**Calculated Poisson's ratio, Debye temperature, bulk modulus and Drude plasma energy for crystals that contain strontium**

The 7 crystals that contain strontium in the table below are compared by their Poisson's ratio, Debye temperature, bulk modulus and Drude plasma energy. Every entry is a calculated value, obtained with PBEsol as implemented in VASP.

| crystal | structure | Poisson's ratio | elastic Debye temperature (K) | bulk modulus (GPa) | Drude plasma energy (eV) |
|---|---|---|---|---|---|
| SrNi2Ge2 | I4/mmm | 0.28 | 315.5 | 81 | 5.2 |
| SrRu2As2 | I4/mmm | 0.25 | 309.4 | 81 | 3.5 |
| SrZn5 | P6/mmm | 0.26 | 302.8 | 66 | 6.0 |
| SrSi2 | I4_1/amd | 0.22 | 397.2 | 59 | 3.6 |
| SrPd2Ge2 | I4/mmm | 0.33 | 261.9 | 86 | 5.4 |
| SrCuO2 | P4/mmm | 0.26 | 486.9 | 123 | 4.1 |
| SrFe2P2 | I4/mmm | 0.23 | 450.9 | 98 | 3.3 |

Of all the entries, SrPd2Ge2 shows the highest Poisson's ratio and SrSi2 the lowest: 0.33 against 0.22. Read row by row, the table suggests that the Poisson's ratio mostly follows the Drude plasma energy upward. One departure from the rule concerns SrZn5 and SrNi2Ge2. Although SrZn5 has the higher Drude plasma energy (6.0 eV, compared with 5.2 eV), its Poisson's ratio of 0.26 is lower than the 0.28 of SrNi2Ge2.